**Table of Young's modulus, bulk modulus and formation energy for crystals of space group P-6m2**

I ran SevenNet-0 calculations in SevenNet 0.13.0 for 13 crystals of space group P-6m2. The table gives their Young's modulus, bulk modulus and formation energy. Unlike the other columns, the mean atomic mass is fixed by the formula.

| crystal | mean atomic mass (u) | Young's modulus (GPa) | bulk modulus (GPa) | formation energy (eV/atom) |
|---|---|---|---|---|
| HfTiN2 | 63.59 | 315 | 278.69 | −1.723 |
| V2W3C5 | 71.35 | 314 | 312.59 | −0.221 |
| VW2N3 | 76.77 | 251 | 324.82 | −0.522 |
| CoNiPd2 | 82.62 | 131 | 156.35 | 0.092 |
| TiV2CN2 | 31.63 | 123 | 260.57 | −0.893 |
| HfNbMoC | 94.84 | 114 | 163.60 | −0.271 |
| TiCo2Ag | 68.40 | 99 | 138.96 | 0.098 |
| ZrHf4Al3 | 110.77 | 67 | 110.37 | −0.250 |
| GaCu6Sn | 71.21 | 63 | 117.10 | −0.039 |
| LaCeCu2Sn2 | 107.26 | 57 | 60.73 | −0.549 |
| YTlAgAuO4 | 82.77 | 55 | 94.87 | −1.387 |
| KMg4AsO3 | 28.80 | 54 | 47.09 | −1.688 |
| Ti6AlSn | 54.11 | 46 | 110.76 | −0.338 |

VW2N3 has the highest bulk modulus in the table, at 324.82 GPa. KMg4AsO3 has the lowest, at 47.09 GPa. Crystals with a higher bulk modulus mostly have a higher Young's modulus as well. It is a tendency, not a strict rule.

Ti6AlSn is one case that doesn't fit. Its bulk modulus of 110.76 GPa is higher than the 60.73 GPa of LaCeCu2Sn2. Its Young's modulus of 46 GPa is lower than the 57 GPa of LaCeCu2Sn2. Averaged over the 3 crystals that contain vanadium, the bulk modulus is 299.33 GPa. For the rest it is 127.85 GPa.